### Calculated density and mean nearest-neighbour distance for crystals of space group I4mm that contain arsenic

So what's in the table: 7 crystals of space group I4mm that contain arsenic, with density and mean nearest-neighbour distance for each, worked out using PET-OMat-S in UPET 0.3.1.

| crystal | density (g/cm³) | mean nearest-neighbour distance (Å) |
|---|---|---|
| Pt6SbAs | 16.9 | 2.721 |
| Ce2GaSb4As | 7.6 | 3.160 |
| GaIn4As4P | 6.3 | 2.709 |
| GaIn6As2P5 | 5.7 | 2.639 |
| CaFe2AsP | 5.5 | 2.397 |
| KCo2SbAs | 5.4 | 2.560 |
| Li4Fe4SbAsP2 | 4.8 | 2.413 |

Of all the crystals listed, Pt6SbAs comes out with the highest density, 16.9 g/cm³, while Li4Fe4SbAsP2 has the lowest, 4.8 g/cm³. There's a general trend here: the higher the density, the larger the mean nearest-neighbour distance, more or less. It doesn't hold for Pt6SbAs compared with Ce2GaSb4As. Its density is higher (16.9 g/cm³ against 7.6 g/cm³), yet its mean nearest-neighbour distance, at 2.721 Å, is smaller than that of Ce2GaSb4As, at 3.160 Å. If you split off the 4 crystals that contain phosphorus, their average density is 5.6 g/cm³, compared with 10.0 g/cm³ for the others.